## Sheets that contain selenium: minimum direct gap and electron affinity

This table holds 6 sheets that contain selenium. For each one it gives the minimum direct gap and electron affinity, as calculated with HSEsol in VASP. We did not relax the structures again. They had been relaxed with PBE+D3(BJ) before.

| crystal | form | minimum direct gap (eV) | electron affinity (eV) |
|---|---|---|---|
| GaSe | turned 180°, Se over a hollow | 2.27 | 3.73 |
| MoSe2 | 3 layers | 2.06 | 4.03 |
| InSe | turned 180°, Se over Se | 1.96 | 4.36 |
| WMoSe4 | 3 layers | 1.77 | 3.91 |
| ZrSe2 | 5 layers | 1.73 | 5.22 |
| PtSe2 | turned 180°, Se over Se | 1.59 | 4.52 |

Of all crystals here, GaSe has the largest minimum direct gap. Its value is 2.27 eV. The smallest minimum direct gap belongs to PtSe2, with 1.59 eV. The table shows a trend. When the minimum direct gap is larger, the electron affinity is mostly smaller. Among the departures from this tendency is MoSe2. Its minimum direct gap of 2.06 eV exceeds the 1.77 eV of WMoSe4, whereas its electron affinity (4.03 eV) is larger than the 3.91 eV found for WMoSe4.